## Calculated values: gap between filled and empty levels, defect formation energy, maximum shift of a host atom and outward shift of the neighbours of point defects in crystals that contain cadmium

The table below lists the gap between filled and empty levels, defect formation energy, maximum shift of a host atom and outward shift of the neighbours of 8 point defects in crystals that contain cadmium, calculated with PBEsol in VASP.

```
crystal,crystal structure,defect,gap between filled and empty levels (eV),defect formation energy (eV),max. shift of a host atom (Å),mean outward shift of neighbours (Å)
MgCdS2,P3m1,"Cd-on-Mg antisite, cell of 36 atoms",1.843,1.593,0.1,0.069
Mg4ZnCdO6,P2/m,"O vacancy (site 2 of 4), cell of 23 atoms",1.755,4.292,0.3,-0.036
CdTe,zinc blende,"Te vacancy, cell of 31 atoms",1.128,2.568,0.9,-0.131
Mg3Cd3Se2S4,Cm,"Cd-on-Mg antisite (next to 5 S and 1 Se), cell of 36 atoms",0.436,1.807,0.1,0.050
MgZnCdO3,P3m1,"Zn-on-Mg antisite (site 2 of 2), cell of 36 atoms",0.185,2.411,0.0,0.006
Cd2SeS,P3m1,"Cd vacancy (next to 1 S and 3 Se), cell of 35 atoms",0.000,3.328,0.3,-0.249
Cd4Te2SeS,R3m,"S-on-Se antisite, cell of 32 atoms",0.000,-0.020,0.1,-0.081
MgCdTe2,P3m1,"Cd vacancy, cell of 35 atoms",0.000,2.814,0.3,-0.261
```

Averaged over the 3 crystals that contain selenium, the gap between filled and empty levels is 0.145 eV. The remaining crystals give a mean of 0.982 eV. In most cases, a crystal with a larger outward shift of the neighbours than another also has the larger gap between filled and empty levels of the two. Against this tendency, the gap between filled and empty levels of the Cd-on-Mg antisite in Mg3Cd3Se2S4 is smaller than that of the O vacancy in Mg4ZnCdO6, 0.436 eV as opposed to 1.755 eV, even though the Cd-on-Mg antisite in Mg3Cd3Se2S4 has the larger outward shift of the neighbours of the two (0.050 Å as opposed to -0.036 Å). Only neutral defects are treated, and the energies assume exchange of atoms with the pure elements.